### Calculated effective hole mass, effective electron mass and mean nearest-neighbour distance for crystals that contain silicon

Here we have 6 crystals that contain silicon, and the table gives their effective hole mass, effective electron mass and mean nearest-neighbour distance as we calculate them with LDA in SIESTA 5.4.2. The mean atomic mass in the table doesn't come from the calculations. We get it straight from the formula.

```
crystal             mean atomic mass (u)  hole mass (mₑ)  electron mass (mₑ)  mean nearest-neighbour distance (Å)
HfSiC2 (P6_3mc)                     57.6            0.33               0.288                                 1.94
Y2Ni2SiTe (R3m)                     75.1            0.40               0.563                                 2.55
HfSi2C3 (P6_3mc)                    45.1            0.43               0.607                                 1.93
Hf2SiGeO8 (P-1)                     48.8            1.96               0.780                                 1.85
ScNbSiGeO8 (I-4m2)                  30.5            2.87               2.086                                 1.75
TiSi2GeO8 (P3m1)                    25.4            1.82               3.594                                 1.66
```

If we compare any two crystals, the one with the higher mean atomic mass most often has the larger mean nearest-neighbour distance as well. Compare Hf2SiGeO8 with HfSi2C3. With 48.8 u against 45.1 u, Hf2SiGeO8 has the higher mean atomic mass, yet its mean nearest-neighbour distance of 1.85 Å comes out smaller than the 1.93 Å we find for HfSi2C3. If we scan the mean nearest-neighbour distance column, Y2Ni2SiTe comes out on top and TiSi2GeO8 ends up at the bottom.